## Table of longitudinal speed of sound and mean nearest-neighbour distance for crystals of space group Pm-3m

For 14 crystals of space group Pm-3m, the longitudinal speed of sound and mean nearest-neighbour distance were calculated with LDA using VASP 6.6.1, and the results are collected below. The mean atomic mass in the table is not a calculated result. It follows directly from the formula.

```
crystal   mean atomic mass (u)  longitudinal speed of sound (km/s)  mean nearest-neighbour distance (Å)
NaLi3H4                   5.98                                8.81                                 2.09
Mg3ZnO4                  25.29                                8.66                                 2.09
Sc3InN4                  38.21                                8.60                                 2.24
NbO                      54.45                                8.22                                 2.10
Mg8Si3Ge                 29.28                                7.12                                 2.72
RhRu3N                   84.03                                6.96                                 2.13
Al3RhN                   39.57                                6.87                                 2.11
Sc3AlSi                  37.99                                6.80                                 2.64
Hf3TaC4                  95.56                                6.51                                 2.27
Ti3NiSi8                 35.58                                6.42                                 2.32
Fe3RhN                   56.89                                6.18                                 2.00
Ge                       72.63                                4.34                                 2.66
Sn3PbS4                  86.45                                4.31                                 2.87
SnPb3S4                 108.57                                3.89                                 2.91
```

Crystals with a higher longitudinal speed of sound mostly have a lower mean atomic mass. NbO and Ti3NiSi8 go against this: NbO has a longitudinal speed of sound of 8.22 km/s and Ti3NiSi8 one of 6.42 km/s, but the mean atomic mass is 54.45 u for NbO and 35.58 u for Ti3NiSi8, so that of NbO is higher.